I ran PBE calculations in GPAW for 12 crystals of space group I4_1/amd. The table gives their band gap and formation energy. The mean atomic mass was not calculated. It is read off from the formula of each crystal.

```
crystal,band gap (eV),mean atomic mass (u),formation energy (eV/atom)
MgZnO2,1.764,30.42,-1.987
CaMnO2,1.306,31.75,-2.033
CaMnS2,0.897,39.78,-1.283
NbO2,0.000,41.63,-2.539
LuPO4,5.757,44.99,-2.916
LuAsO4,3.505,52.31,-2.276
NiCu,0.000,61.12,0.044
CaMnSe2,0.880,63.24,-1.139
Mo2P,0.000,74.29,0.164
TaBiO4,2.918,75.65,-2.071
CuPt,0.000,129.31,-0.092
HfTa,0.000,179.72,0.172
```

The formation energy ranges from −2.916 eV/atom for LuPO4 to 0.172 eV/atom for HfTa. Formation energy and band gap mostly move in opposite directions. Where the formation energy is higher, the band gap is usually smaller. MgZnO2 and NbO2 go against this. MgZnO2 has the higher formation energy, −1.987 eV/atom against −2.539 eV/atom. Yet its band gap is larger, 1.764 eV against 0.000 eV. Averaged over the 6 crystals that contain oxygen, the formation energy is −2.304 eV/atom. For the rest it is −0.356 eV/atom. Moving one element down its group, we get CaMnO2 −2.033 eV/atom, CaMnS2 −1.283 eV/atom, CaMnSe2 −1.139 eV/atom. The formation energy is higher at each step.